## Crystals of space group I4/mmm: calculated degree of spin polarisation near the Fermi level and net spin moment per atom

The following values of degree of spin polarisation near the Fermi level and net spin moment per atom were obtained from PBEsol calculations in GPAW for 12 crystals of space group I4/mmm.

```
crystal   degree of spin polarisation (%)  net moment per atom (μB)
Cs2CuO2                              98.8                     0.200
Ce2CuS4                              94.8                     0.221
Ce2SbO2                              93.7                     0.200
Sr2CrO4                              90.7                     0.281
MgFe2O3                              87.0                     1.333
Co3Cu                                74.3                     1.247
Co2Pd                                60.0                     1.236
Fe4Co4N                              52.7                     1.740
Mn3Zn                                33.2                     0.534
MnCo5Pt2                             23.9                     1.449
MnCo5Ni2                             19.6                     1.409
CdFe4P4S                             16.3                     0.333
```

Separating the 5 crystals that contain cobalt from the rest gives a mean net spin moment per atom of 1.416 μB for the former and 0.443 μB for the latter. As a general tendency, the net spin moment per atom is smaller where the degree of spin polarisation near the Fermi level is higher. One exception concerns MgFe2O3 and CdFe4P4S. The degree of spin polarisation near the Fermi level is higher for MgFe2O3 (87.0 %) than for CdFe4P4S (16.3 %), while the net spin moment per atom of MgFe2O3, at 1.333 μB, is larger than that of CdFe4P4S, at 0.333 μB.